Values of Fermi velocity, volume per atom and formation energy are given for 9 crystals that contain iridium. All were calculated with optB86b-vdW in VASP 6.6.1.

| crystal | mean Fermi velocity (×10⁵ m/s) | volume per atom (Å³) | formation energy (eV/atom) |
|---|---|---|---|
| NbIr (P4/mmm) | 6.1 | 15.84 | -0.56 |
| Li2GaIr (F-43m) | 8.2 | 13.28 | -0.41 |
| Ir2P (antifluorite) | 9.8 | 14.47 | -0.35 |
| Li2InIr (F-43m) | 7.8 | 15.51 | -0.26 |
| Li2ZnIr (F-43m) | 5.9 | 13.33 | -0.19 |
| Li2CdIr (F-43m) | 5.3 | 15.52 | -0.05 |
| CuPtIrRu (P3m1) | 4.0 | 13.98 | 0.06 |
| CuAgIrRu (P3m1) | 4.6 | 14.30 | 0.18 |
| CuIr (P4/mmm) | 3.3 | 13.24 | 0.27 |

The table shows a tendency for the Fermi velocity to be lower in crystals whose formation energy is higher. The tendency does not hold in every case. Compare Ir2P and NbIr: the former has the higher formation energy (-0.35 eV/atom against -0.56 eV/atom), but its Fermi velocity is higher (9.8 ×10⁵ m/s against 6.1 ×10⁵ m/s).

The highest formation energy in the table belongs to CuIr (0.27 eV/atom), the lowest formation energy to NbIr (-0.56 eV/atom). Among the 3 crystals that contain copper, the formation energy averages 0.17 eV/atom. The other crystals average -0.30 eV/atom.